# Table of calculated distance to the site's neighbours, substitution energy and change in volume per atom for phosphorus-doped crystals

Listed below are the distance to the site's neighbours, substitution energy and change in volume per atom of 13 phosphorus-doped crystals, as calculated with SevenNet-0 using SevenNet.

| crystal | crystal structure | defect | mean distance to neighbours (Å) | substitution energy (eV) | change in volume (%) |
|---|---|---|---|---|---|
| Mg3SeO2 | P-3m1 | P-doped, cell of 24 atoms | 2.466 | 5.164 | 7.7 |
| TiSi4C5 | R3m | P-doped, cell of 40 atoms | 2.207 | 1.345 | 3.1 |
| Hf2CN | R-3m | P-doped, cell of 28 atoms | 2.466 | 0.777 | 2.8 |
| Ba2HfTaO6 | P4/mmm | P-doped, cell of 30 atoms | 2.402 | 5.629 | 5.8 |
| Zr5Al2C3 | R-3m | P-doped, cell of 30 atoms | 2.520 | -0.366 | 2.5 |
| Si5Ge | I-4m2 | P-doped, cell of 30 atoms | 2.395 | -0.116 | -0.4 |
| Si2Ge | P-3m1 | P-doped, +1% biaxial strain in the (0001) plane, cell of 24 atoms | 2.379 | -0.084 | -0.5 |
| Cu2O | Pn-3m | P-doped, cell of 24 atoms | 2.140 | 1.887 | 4.0 |
| Ga2O3 | C2/m | P-doped, cell of 30 atoms | 2.221 | 5.768 | 4.5 |
| AlAgO2 | P6_3/mmc | P-doped, cell of 32 atoms | 2.442 | 4.583 | 3.9 |
| AlN | wurtzite | P-doped, cell of 36 atoms | 2.250 | 4.184 | 4.1 |
| Zn5CdO6 | P3m1 | P-doped, cell of 48 atoms | 2.272 | 3.911 | 2.3 |
| Ba2ScTaO6 | Amm2 | P-doped, cell of 30 atoms | 2.450 | 5.817 | 4.4 |

Of the crystals listed, P-doped Ba2ScTaO6 has the highest substitution energy (5.817 eV) and P-doped Zr5Al2C3 the lowest substitution energy (-0.366 eV). Where the substitution energy is higher, the change in volume per atom is mostly larger too. This trend is not followed by P-doped Ba2ScTaO6 and P-doped Mg3SeO2. For P-doped Ba2ScTaO6, the substitution energy is 5.817 eV and the change in volume per atom is 4.4 %, while for P-doped Mg3SeO2 they are 5.164 eV and 7.7 %. Thus the substitution energy of P-doped Ba2ScTaO6 is higher, but its change in volume per atom is smaller. The mean substitution energy amounts to 4.680 eV for the 7 crystals that contain oxygen and to 0.957 eV for all other crystals in the table.